For 11 crystals of space group C222 I ran PBEsol calculations in Quantum ESPRESSO. The table gives the resulting formation energies. The mean atomic mass column comes straight from the formula.

| crystal | mean atomic mass (u) | formation energy (eV/atom) |
|---|---|---|
| HfNb3O8 | 48.77 | -2.772 |
| Ti3NbO8 | 30.37 | -3.025 |
| NbW3O8 | 64.37 | -2.049 |
| WSi2O6 | 37.33 | -2.302 |
| Hf2SnO6 | 63.52 | -2.616 |
| NiCuSn8 | 107.19 | -0.092 |
| Ta2VSi6 | 64.59 | -0.568 |
| Ti2TaAl6 | 48.73 | -0.111 |
| In8CuAu | 117.91 | -0.055 |
| ZrHfTi2Si8 | 49.18 | -0.625 |
| Al8CuPtIr2 | 71.58 | -0.522 |

A higher formation energy tends to go with a higher mean atomic mass, though not in every case. One exception: Ti2TaAl6 has a higher formation energy than NbW3O8, -0.111 eV/atom against -2.049 eV/atom, but its mean atomic mass is lower, 48.73 u against 64.37 u. Of all entries, In8CuAu has the highest formation energy (-0.055 eV/atom) and Ti3NbO8 the lowest (-3.025 eV/atom). 5 crystals contain oxygen. Their formation energy averages -2.553 eV/atom, against -0.329 eV/atom for the remaining ones.